We calculated maximum atomic spin moment and degree of spin polarisation near the Fermi level for 12 crystals that contain iron. The runs used PW91 in FLEUR MaX-R8.1. Results are in the table. Geometry relaxation was done with a different method, PBE, before these calculations. Unlike the other columns, mean atomic mass is not a calculated value. It is set by the formula.

```
crystal,structure,mean atomic mass (u),max. spin moment of an atom (μB),degree of spin polarisation (%)
FeCoPt2,Cmmm,126.2,3.028,57.9
Fe3Pd5,Pmm2,87.5,3.063,63.8
FeCoPd2,Cmmm,81.9,3.042,70.1
Fe4CoNi2Pd,P4/mmm,63.3,2.832,76.9
ZrFeP,P-62m,59.3,1.256,33.8
FeCoNi2,Cmmm,58.0,2.720,60.1
FeCo,R-3m,57.4,2.509,59.0
Fe3Ni2,Immm,57.0,2.668,51.7
Fe5Ni,Cmmm,56.3,2.645,52.9
TiFeP,half-Heusler,44.9,0.233,15.7
MnFeB,Fmmm,40.5,1.756,16.5
MnFe3B4,Pm,33.2,1.719,65.9
```

Crystals with a higher mean atomic mass mostly have a larger maximum atomic spin moment as well. Compare ZrFeP and Fe5Ni. Mean atomic mass: 59.3 u and 56.3 u. Maximum atomic spin moment: 1.256 μB and 2.645 μB. So ZrFeP has the higher mean atomic mass but the smaller maximum atomic spin moment. The maximum atomic spin moment neither rises nor falls all the way down the group: FeCoNi2 2.720 μB, FeCoPd2 3.042 μB, FeCoPt2 3.028 μB.